# Band gap, effective hole mass and mean nearest-neighbour distance across crystals of space group C2/m

Take 6 crystals of space group C2/m. Their band gap, effective hole mass and mean nearest-neighbour distance, as listed below, were obtained from PBEsol calculations in VASP.

```
crystal,band gap (eV),hole mass (mₑ),mean nearest-neighbour distance (Å)
LiCo2AuO4,0.380,0.651,1.9089
Hf2Ti3O10,1.437,0.738,2.0234
Mg8ZnCdO10,2.704,1.984,2.0852
AlIn3N4,0.682,0.833,2.1579
InBiO3,1.591,0.900,2.1696
Zn3Sb2S2Cl8,2.545,1.481,2.4598
```

In the table, Mg8ZnCdO10 has the largest band gap. That value is 2.704 eV. At the other end sits LiCo2AuO4, with 0.380 eV. Put the band gap next to the effective hole mass. Where the band gap is larger, the effective hole mass is mostly larger as well. Not every pair follows this. For Hf2Ti3O10, the band gap is 1.437 eV, above the 0.682 eV of AlIn3N4. But the effective hole mass of Hf2Ti3O10 is 0.738 mₑ, which is smaller than the 0.833 mₑ of AlIn3N4.

With PBEsol, the calculated band gaps usually come out smaller than measured.